**Calculated minimum optical phonon frequency, band gap and maximum zone-centre phonon frequency without LO shift of crystals of space group P-43m**

In the table, 7 crystals of space group P-43m appear with their minimum optical phonon frequency, band gap and maximum zone-centre phonon frequency without LO shift. Each value was calculated with LDA in CP2K.

```
crystal   min. optical phonon at Γ (cm⁻¹)  band gap (eV)  max. phonon at Γ, no LO shift (cm⁻¹)
ScIn3N4                             114.7          1.224                                623.80
AlB3As4                             144.4          0.899                                648.52
B4AsN3                              379.4          0.784                               1154.57
Al4AsN3                             194.8          0.000                                586.40
Ga4AsN3                             130.7          0.000                                536.17
InB3P4                              132.1          0.000                                657.55
ZnHg3Te4                             20.3          0.000                                173.99
```

In this set, the minimum optical phonon frequency ranged from 20.3 cm⁻¹ for ZnHg3Te4 to 379.4 cm⁻¹ for B4AsN3. As a rule, though not without exceptions, the crystals with the higher maximum zone-centre phonon frequency without LO shift were also those with the higher minimum optical phonon frequency. For InB3P4 compared with Al4AsN3, the tendency was reversed. The maximum zone-centre phonon frequency without LO shift was 657.55 cm⁻¹ against 586.40 cm⁻¹, while the minimum optical phonon frequency was 132.1 cm⁻¹ against 194.8 cm⁻¹, so InB3P4 had the higher maximum zone-centre phonon frequency without LO shift and still the lower minimum optical phonon frequency. Taking only the 4 crystals that contain arsenic, we obtained a mean minimum optical phonon frequency of 212.3 cm⁻¹, compared with 89.0 cm⁻¹ for all others.